This table covers 9 crystals with the cubic perovskite structure. Their lattice parameter a, Debye temperature and maximum zone-centre phonon frequency without LO shift were obtained from calculations with PET-MAD-S 1.6 in UPET.

| crystal | a (Å) | elastic Debye temperature (K) | max. phonon at Γ, no LO shift (cm⁻¹) |
|---|---|---|---|
| LiPbH3 | 3.7532 | 324.35 | 1129.92 |
| PbTiO3 | 3.9341 | 491.78 | 478.82 |
| MgAuF3 | 3.9375 | 326.82 | 524.55 |
| BaTiO3 | 3.9936 | 612.29 | 458.62 |
| BaMoO3 | 4.0400 | 499.28 | 514.41 |
| ZnTlF3 | 4.1169 | 281.79 | 361.10 |
| BaNaF3 | 4.2019 | 383.11 | 491.44 |
| CsCdF3 | 4.4726 | 277.94 | 378.75 |
| KGeI3 | 5.8942 | 159.10 | 60.04 |

In most pairs of crystals, the one whose maximum zone-centre phonon frequency without LO shift is higher has the smaller lattice parameter a. Take BaMoO3 and PbTiO3. The maximum zone-centre phonon frequency without LO shift of BaMoO3 is higher, 514.41 cm⁻¹ against 478.82 cm⁻¹, but its lattice parameter a, 4.0400 Å, is larger than that of PbTiO3, 3.9341 Å. The maximum zone-centre phonon frequency without LO shift is highest for LiPbH3, with 1129.92 cm⁻¹, and lowest for KGeI3, with 60.04 cm⁻¹.